### Change in volume per atom and distance to the site's neighbours of point defects in crystals that contain tin: calculated values

The change in volume per atom and distance to the site's neighbours of 10 point defects in crystals that contain tin are given below. These values come from calculations with MACE-MPA-0 in MACE 0.3.16.

```
crystal	crystal structure	defect	change in volume (%)	mean distance to neighbours (Å)
Li2WSnO6	R3	Cd-doped, cell of 40 atoms	3.05	2.169
Si3Ge5Sn2	I-4m2	Sb-doped, cell of 30 atoms	2.19	2.677
Sn	Cmce	12.5% Pb	2.19	3.406
SnO2	P4_2/mnm	Bi-doped, +3% biaxial strain in the (001) plane, cell of 24 atoms	1.92	2.216
Si5SnC6	Cm	8.33% B	1.52	2.013
Ge3Sn3N8	Pm	12.5% C	1.35	2.049
Ba2TiSnO6	Fm-3m	Ni-doped, cell of 40 atoms	1.31	2.087
Nb6SnPb	Pm-3	In-doped, cell of 32 atoms	0.09	2.998
SnS2	Fd-3m	6.25% Fe	-1.25	2.295
ZnSnO2	Pm	25% N	-3.71	2.074
```

Look at the column for the change in volume per atom. Its largest entry, 3.05 %, is that of Cd-doped Li2WSnO6. Its smallest entry, -3.71 %, is that of ZnSnO2 with 25% N. We look for a trend between the change in volume per atom and the distance to the site's neighbours. This table shows none.